### Overview of outward shift of the neighbours and maximum shift of a host atom in cadmium vacancies in crystals that contain tellurium

Here you will find 8 cadmium vacancies in crystals that contain tellurium together with their outward shift of the neighbours and maximum shift of a host atom. Every value comes from a SevenNet-l3i5 calculation run in SevenNet.

| crystal | crystal structure | defect | mean outward shift of neighbours (Å) | max. shift of a host atom (Å) |
|---|---|---|---|---|
| Cd4Te3Se | R3m | Cd vacancy (site 2 of 2), −3% biaxial strain in the (111) plane, cell of 31 atoms | -0.388 | 0.531 |
| ZnCdTe2 | R3m | Cd vacancy, cell of 27 atoms | -0.347 | 0.374 |
| Cd3TeS2 | P3m1 | Cd vacancy (next to 1 S and 3 Te), −3% biaxial strain in the (0001) plane, cell of 23 atoms | -0.335 | 0.388 |
| Zn2Cd2TeS3 | Pmm2 | Cd vacancy (next to 2 S and 2 Te), cell of 31 atoms | -0.285 | 0.510 |
| ZnCd2Te3 | P3m1 | Cd vacancy (site 2 of 2), cell of 23 atoms | -0.265 | 0.280 |
| ZnCdTeSe | R3m | Cd vacancy, cell of 27 atoms | -0.242 | 0.252 |
| MgCd2Te2S | I-4m2 | Cd vacancy, cell of 29 atoms | -0.133 | 0.346 |
| Cd3TeSeS | P3m1 | Cd vacancy (next to 3 S and 1 Te), cell of 35 atoms | 0.006 | 0.320 |

On the whole, outward shift of the neighbours and maximum shift of a host atom move in opposite directions here: a larger outward shift of the neighbours usually comes with a smaller maximum shift of a host atom. An example that goes the other way: the outward shift of the neighbours of the Cd vacancy in Zn2Cd2TeS3 (-0.285 Å) is larger than that of the Cd vacancy in ZnCdTe2 (-0.347 Å), and still the Cd vacancy in Zn2Cd2TeS3 has a larger maximum shift of a host atom, 0.510 Å compared with 0.374 Å. The Cd vacancy in MgCd2Te2S and the Cd vacancy in ZnCd2Te3 form another exception. The outward shift of the neighbours of the Cd vacancy in MgCd2Te2S is -0.133 Å and that of the Cd vacancy in ZnCd2Te3 is -0.265 Å, so the Cd vacancy in MgCd2Te2S has the larger outward shift of the neighbours of the two. Its maximum shift of a host atom, however, is larger: 0.346 Å for the Cd vacancy in MgCd2Te2S against 0.280 Å for the Cd vacancy in ZnCd2Te3. If you sort by outward shift of the neighbours, the Cd vacancy in Cd3TeSeS comes out on top with 0.006 Å, while the Cd vacancy in Cd4Te3Se sits at the bottom with -0.388 Å. Grouping the rows helps here: the crystals that contain sulfur, 4 in all, have a mean outward shift of the neighbours of -0.187 Å, and the others have a mean of -0.310 Å.